Crystals of three elements: minimum direct gap, elastic constant C13 and longitudinal speed of sound

Below, 9 crystals of three elements are listed together with their minimum direct gap, elastic constant C13 and longitudinal speed of sound. All values were obtained from calculations with PBE in the unnamed plane-wave code.

| crystal | structure | minimum direct gap (eV) | C13 (GPa) | longitudinal speed of sound (km/s) |
|---|---|---|---|---|
| Al3InO6 | R3 | 3.599 | 100 | 8.320 |
| InBO3 | R-3c | 3.028 | 99 | 6.718 |
| GaBO3 | R-3c | 3.804 | 94 | 8.112 |
| ScInO3 | R-3c | 1.919 | 81 | 6.325 |
| LuGaO3 | R3c | 3.185 | 74 | 5.153 |
| CdCO3 | R-3c | 3.611 | 65 | 5.255 |
| Be3PbO4 | P-62c | 3.466 | 61 | 6.227 |
| MgZnSe2 | P3m1 | 1.555 | 32 | 4.312 |
| InAlSb2 | P-4m2 | 0.273 | 31 | 3.918 |

The highest elastic constant C13 in the table is found for Al3InO6 (100 GPa), the lowest for InAlSb2 (31 GPa). Crystals with a higher elastic constant C13 tend to have a higher longitudinal speed of sound as well. An exception is formed by LuGaO3 and Be3PbO4: LuGaO3 has the higher elastic constant C13 (74 GPa against 61 GPa), yet its longitudinal speed of sound is lower (5.153 km/s against 6.227 km/s).